The table lists the mean nearest-neighbour distance and elastic constant C12 of 7 crystals that contain molybdenum. All values were calculated with EAM in LAMMPS.

```
crystal	structure	mean nearest-neighbour distance (Å)	C12 (GPa)
Ti2TaCo8Mo	P3m1	2.51	127
PtMo3	Pm-3n	2.60	169
TiMo3	Pm-3n	2.61	132
TiMo8	I4/mmm	2.72	162
Ta2W4Mo	R-3m	2.73	181
W6Mo	R-3	2.74	200
Ta3WMo3	R3m	2.75	170
```

Crystals with a larger mean nearest-neighbour distance mostly have a higher elastic constant C12 as well. There are exceptions. TiMo3 and PtMo3 go against this tendency. The mean nearest-neighbour distance of TiMo3 is larger, 2.61 Å against 2.60 Å. Yet its elastic constant C12 is lower, 132 GPa against 169 GPa. Of all crystals in the table, W6Mo has the highest elastic constant C12, at 200 GPa. The lowest elastic constant C12 belongs to Ti2TaCo8Mo, at 127 GPa. The elastic constant C12 averages 140 GPa over the 3 crystals that contain titanium. Over the rest it averages 180 GPa.